Using GPAW, PBEsol calculations were carried out for 7 films that contain silicon. The table holds their calculated surface energy relative to the bulk and H2 and minimum direct gap.

| crystal | crystal structure | film | surface energy against bulk and H2 (J/m²) | minimum direct gap (eV) |
|---|---|---|---|---|
| Si5Ge(11-20) | P3m1 | 7.8 Å, H-capped | 0.192 | 1.11 |
| Si3Ge(100) | Fmm2 | 5.8 Å, H-capped | 0.242 | 1.83 |
| SiC(110) | zinc blende | 4.6 Å, H-capped | -0.046 | 2.75 |
| SiGe(0001) | R-3m | 12.8 Å, H-capped | 0.302 | 1.05 |
| SiGe3(100) | C2/m | 19.5 Å, H-capped | 0.325 | 0.55 |
| SiGe2(100) | Imma | 5.9 Å, H-capped | 0.294 | 1.41 |
| Si3Sn(010) | Fmm2 | 9.6 Å, H-capped | 0.310 | 0.88 |

The minimum direct gap mostly fell as the surface energy relative to the bulk and H2 rose across the table. An exception appeared between Si3Ge(100) and Si5Ge(11-20). The surface energy relative to the bulk and H2 was 0.242 J/m² for Si3Ge(100) and 0.192 J/m² for Si5Ge(11-20), but the minimum direct gap was 1.83 eV and 1.11 eV, so the minimum direct gap of Si3Ge(100) was larger. The minimum direct gap was largest for SiC(110), with 2.75 eV, and smallest for SiGe3(100), with 0.55 eV.